Computed lattice parameter a and density for crystals of space group P-4m2 that contain tellurium

We calculated the lattice parameter a and density of 9 crystals of space group P-4m2 that contain tellurium using PBE as implemented in GPAW 26.7.0, and the results are collected in the following table.

| crystal | a (Å) | density (g/cm³) |
|---|---|---|
| Li2FeTe2 | 4.4018 | 4.18 |
| Li2CrTe2 | 4.4565 | 4.03 |
| Li2VTe2 | 4.5194 | 3.98 |
| ZrSnTe4 | 5.0068 | 6.19 |
| Cd4Te3Se | 4.6047 | 5.52 |
| HgPbTe2 | 4.8819 | 6.45 |
| Zn4Te3Se | 4.2937 | 5.39 |
| CdPbTe2 | 4.8468 | 5.67 |
| MgCu2Te2 | 4.6259 | 5.53 |

A larger lattice parameter a is mostly found in crystals whose density is also higher. For Zn4Te3Se and Li2VTe2 the tendency does not hold. With 5.39 g/cm³, the density of Zn4Te3Se is higher than the 3.98 g/cm³ of Li2VTe2, yet its lattice parameter a, 4.2937 Å, is smaller than 4.5194 Å. Averaged over the 3 crystals that contain lithium, the density is 4.06 g/cm³, compared with 5.79 g/cm³ for the others. The density is highest for HgPbTe2 (6.45 g/cm³) and lowest for Li2VTe2 (3.98 g/cm³).